### Elastic constant C44, mean nearest-neighbour distance, elastic constant C11 and elastic constant C33 of crystals of space group P4/nmm

Calculations with PBE+D3(BJ), carried out in GPAW 26.7.0, yielded the elastic constant C44, mean nearest-neighbour distance, elastic constant C11 and elastic constant C33 of the 6 crystals of space group P4/nmm shown in the table.

```
crystal  C44 (GPa)  mean nearest-neighbour distance (Å)  C11 (GPa)  C33 (GPa)
HfSiSe         100                                2.664        237      150.0
LiBeP           46                                2.303        196      132.6
NaAgSe          15                                2.819         75       73.6
CdSe            20                                2.726         59       28.6
ZnSe            21                                2.515         89       24.1
PbO             17                                2.333         67       22.3
```

Crystals with a higher elastic constant C11 tend to have a higher elastic constant C33 as well. The tendency is not followed by ZnSe and NaAgSe. Although the elastic constant C11 of ZnSe is higher (89 GPa against 75 GPa), its elastic constant C33 is lower than that of NaAgSe (24.1 GPa against 73.6 GPa). Values of elastic constant C33 extend from 22.3 GPa, calculated for PbO, up to 150.0 GPa, calculated for HfSiSe.